Densities of states near the Fermi level across crystals that contain tungsten

The densities of states near the Fermi level below are computed values. We got them with LAK in VASP 6.6.1, for 7 crystals that contain tungsten. One thing to know: the crystal structures came from an earlier relaxation with rev-vdW-DF2. The mean atomic mass is here for reference. It's fixed by the formula, not computed.

```
crystal   structure  DOS within 0.2 eV of the Fermi level (states/eV per atom)  mean atomic mass (u)
TaWS4         P-6m2                                                       0.37                    82
WPF           P-6m2                                                       0.73                    78
HfWSnSe6       P3m1                                                       0.19                   106
NbWSe3S        P3m1                                                       0.43                    91
WSn2Se6        C2/m                                                       0.44                    99
WSnSe4        P-6m2                                                       0.23                   103
WAsF          P-6m2                                                       0.71                    93
```

- Put the density of states near the Fermi level next to the mean atomic mass. Mostly, when one goes up, the other goes down.
- But look at WSn2Se6 and TaWS4. WSn2Se6 has the higher density of states near the Fermi level, 0.44 states/eV per atom against 0.37 states/eV per atom. Yet its mean atomic mass is higher: 99 u against 82 u.
- Which crystal has the highest density of states near the Fermi level? That's WPF, at 0.73 states/eV per atom. The lowest belongs to HfWSnSe6, at 0.19 states/eV per atom.